The product of resistivity and mean free path, maximum zone-centre phonon frequency without LO shift and c-axis Drude plasma energy of crystals of space group I4/mmm

Using PBEsol in the unnamed code, we calculated the product of resistivity and mean free path, maximum zone-centre phonon frequency without LO shift and c-axis Drude plasma energy of 8 crystals of space group I4/mmm, and the results are collected in the table below. The mean atomic mass is given by the formula of each crystal, not by the calculations.

| crystal | resistivity × mean free path (×10⁻¹⁶ Ω m²) | max. phonon at Γ, no LO shift (cm⁻¹) | mean atomic mass (u) | c-axis Drude plasma energy (eV) |
|---|---|---|---|---|
| Ti2AlCu | 7.14 | 374.8 | 46.6 | 4.15 |
| YRu2Si2 | 12.80 | 401.1 | 69.4 | 5.59 |
| Pt2W | 31.94 | 178.7 | 191.3 | 1.96 |
| BaAg2As2 | 25.14 | 175.5 | 100.6 | 3.50 |
| Ti2InCu | 6.75 | 278.9 | 68.5 | 4.12 |
| SrGe4 | 11.40 | 189.8 | 75.6 | 2.97 |
| SrCd4 | 10.96 | 152.6 | 107.5 | 6.20 |
| Ti2GaCu | 7.74 | 291.4 | 57.3 | 4.09 |

- No crystal in the table has a product of resistivity and mean free path above that of Pt2W, which comes to 31.94 ×10⁻¹⁶ Ω m², and none falls below that of Ti2InCu, at 6.75 ×10⁻¹⁶ Ω m².
- As a loose trend, the product of resistivity and mean free path is larger in those crystals whose mean atomic mass is higher.
- The comparison of SrCd4 with YRu2Si2 goes against the trend. With 107.5 u to 69.4 u, SrCd4 has the higher mean atomic mass, but with 10.96 ×10⁻¹⁶ Ω m² to 12.80 ×10⁻¹⁶ Ω m², its product of resistivity and mean free path is the smaller of the two.
- Going down the group in Ti2AlCu 7.14 ×10⁻¹⁶ Ω m², Ti2GaCu 7.74 ×10⁻¹⁶ Ω m², Ti2InCu 6.75 ×10⁻¹⁶ Ω m², the product of resistivity and mean free path does not simply rise or fall.